# Table of density of states near the Fermi level and Fermi velocity for crystals that contain copper

For 9 crystals that contain copper, the density of states near the Fermi level and Fermi velocity were computed with WC using Quantum ESPRESSO, and the results are given in the table. Structural relaxation preceded the calculations and was carried out with PBEsol. As a quantity determined by the formula, the mean atomic mass is not among the calculated results.

| crystal | mean atomic mass (u) | DOS within 0.2 eV of the Fermi level (states/eV per atom) | mean Fermi velocity (×10⁵ m/s) |
|---|---|---|---|
| NbCo2Cu (P4/mmm) | 68.6 | 0.198 | 4.1 |
| Cu3Au (Cu3Au type) | 96.9 | 0.294 | 8.4 |
| ScCu2 (I4/mmm) | 57.3 | 0.383 | 5.0 |
| CuRuTeSe (R3m) | 92.8 | 0.498 | 4.2 |
| CoCuSbAs (P3m1) | 79.8 | 0.662 | 4.5 |
| CoCu2 (I4/mmm) | 62.0 | 0.829 | 3.5 |
| Co2NiCu (P-6m2) | 60.0 | 0.872 | 3.3 |
| Ti2CuIr (P4/mmm) | 87.9 | 0.911 | 2.1 |
| CuIr (Pmmn) | 127.9 | 1.041 | 2.8 |

Values of the Fermi velocity extend from 8.4 ×10⁵ m/s in the case of Cu3Au to 2.1 ×10⁵ m/s in the case of Ti2CuIr. Across the table, the Fermi velocity is usually lower where the density of states near the Fermi level is higher. The tendency does not hold for ScCu2 and NbCo2Cu: ScCu2 has the higher density of states near the Fermi level of the two, 0.383 states/eV per atom against 0.198 states/eV per atom, but its Fermi velocity, 5.0 ×10⁵ m/s, is higher than that of NbCo2Cu, 4.1 ×10⁵ m/s.